In the unnamed code, with LDA, the maximum zone-centre phonon frequency without LO shift and net spin moment per atom were calculated for 8 crystals that contain manganese, and the table reports the results.

```json
[
  {"crystal": "MnTe (rock salt)", "max. phonon at Γ, no LO shift (cm⁻¹)": 177.60, "net moment per atom (μB)": 1.98},
  {"crystal": "Mn2FeCo (Pmmm)", "max. phonon at Γ, no LO shift (cm⁻¹)": 338.69, "net moment per atom (μB)": 1.53},
  {"crystal": "RbVMnO6 (Imma)", "max. phonon at Γ, no LO shift (cm⁻¹)": 843.10, "net moment per atom (μB)": 0.11},
  {"crystal": "MnZnNiRh (Pmmm)", "max. phonon at Γ, no LO shift (cm⁻¹)": 293.46, "net moment per atom (μB)": 1.03},
  {"crystal": "MnSe (rock salt)", "max. phonon at Γ, no LO shift (cm⁻¹)": 203.30, "net moment per atom (μB)": 2.00},
  {"crystal": "MnRhP4 (P2/m)", "max. phonon at Γ, no LO shift (cm⁻¹)": 470.64, "net moment per atom (μB)": 0.01},
  {"crystal": "Gd2MnRuO6 (Fm-3m)", "max. phonon at Γ, no LO shift (cm⁻¹)": 829.05, "net moment per atom (μB)": 1.77},
  {"crystal": "Y2MnRuO6 (Fm-3m)", "max. phonon at Γ, no LO shift (cm⁻¹)": 829.61, "net moment per atom (μB)": 0.39}
]
```

- The maximum zone-centre phonon frequency without LO shift and the net spin moment per atom tend to move in opposite directions: crystals with a higher maximum zone-centre phonon frequency without LO shift mostly show a smaller net spin moment per atom.
- The tendency does not hold for Gd2MnRuO6 and MnZnNiRh. Of the two, Gd2MnRuO6 has the higher maximum zone-centre phonon frequency without LO shift (829.05 cm⁻¹ against 293.46 cm⁻¹), while its net spin moment per atom is larger: 1.77 μB against 1.03 μB.
- Among these crystals, MnSe has the largest net spin moment per atom, at 2.00 μB, while MnRhP4 has the smallest, at 0.01 μB.
- Nearly equal in maximum zone-centre phonon frequency without LO shift, at 843.10 cm⁻¹ and 829.05 cm⁻¹, RbVMnO6 and Gd2MnRuO6 still differ clearly in net spin moment per atom, at 0.11 μB and 1.77 μB.